For 11 crystals of three elements, the density, formation energy and mean nearest-neighbour distance were calculated with LDA using VASP, and the results are collected below.

```
crystal,structure,density (g/cm³),formation energy (eV/atom),mean nearest-neighbour distance (Å)
NaSbP2,Fd-3m,1.901,0.96,3.007
Si14GePb,P-42m,3.353,0.08,2.368
Li2LuCl5,I4/m,3.572,-2.18,2.349
Ga2Ge2S5,P-3m1,4.490,-0.52,2.481
In2BSb3,I-4m2,6.051,0.29,2.572
TiNi6Si4,P-6m2,6.779,-0.69,2.261
ZrNi6Si4,P-6m2,7.168,-0.77,2.283
TaNbP2,P3m1,7.549,-0.15,2.390
TaVGe,P3m1,10.737,0.08,2.541
TaVN2,P4/mmm,11.400,-1.35,2.110
CoWGe,P3_112,13.343,0.06,2.499
```

As a rule, the mean nearest-neighbour distance and the formation energy go up together here, though not in every case. It does not hold for Li2LuCl5 and TiNi6Si4. Here the crystal with the larger mean nearest-neighbour distance, Li2LuCl5 (2.349 Å against 2.261 Å), is also the one whose formation energy is lower (-2.18 eV/atom against -0.69 eV/atom). Si14GePb and Li2LuCl5 have nearly the same mean nearest-neighbour distance (2.368 Å and 2.349 Å) but clearly different formation energies (0.08 eV/atom and -2.18 eV/atom). The highest formation energy belongs to NaSbP2, and the lowest to Li2LuCl5.